Values of lattice parameter a and density for crystals of space group P-6m2 that contain sulfur

Below are 9 crystals of space group P-6m2 that contain sulfur with their lattice parameter a and density. The values come from calculations with rev-vdW-DF2, run in CP2K.

```
crystal   a (Å)  density (g/cm³)
PtTeS     3.644              8.9
TiSeS     3.412              4.3
WSnS4     3.403              5.9
NbWSe2S2  3.304              6.9
W2Se3S    3.278              8.7
PtWS4     3.260              7.5
NbWS4     3.252              6.0
TaMo3S8   3.210              5.5
ReW2MoS8  3.171              7.0
```

The density ranges from 4.3 g/cm³ for TiSeS to 8.9 g/cm³ for PtTeS. Sorting these crystals by lattice parameter a gives no clear order in density.